Listed: change in volume per atom, density of states near the Fermi level and distance to the site's neighbours of 8 point defects in crystals that contain oxygen, computed with AM05 in SIESTA.

```
crystal,crystal structure,defect,change in volume (%),DOS within 0.4 eV of the Fermi level (states/eV per atom),mean distance to neighbours (Å)
BaNbO3,P6_3/mmc,"La-doped, cell of 30 atoms",-0.92,0.24,2.91
Ba2LiOsO6,Fm-3m,16.7% S,13.75,0.55,2.33
NaTi2O3,P-3m1,8.33% F,2.24,0.39,2.29
BaBiO3,C2/m,8.33% N,-0.77,0.19,2.19
CoPtO2,R-3m,25% Ag,1.92,0.41,2.11
TiNbO4,Imm2,25% N,-1.43,0.00,1.97
RuO2,rutile,12.5% Co,-2.03,0.64,1.92
Sr2CuO4,I4/mmm,"N-doped, cell of 35 atoms",0.88,0.48,1.83
```

The density of states near the Fermi level ranges from 0.00 states/eV per atom for TiNbO4 with 25% N to 0.64 states/eV per atom for RuO2 with 12.5% Co. The distance to the site's neighbours and the density of states near the Fermi level vary independently of each other in this set, as far as can be seen.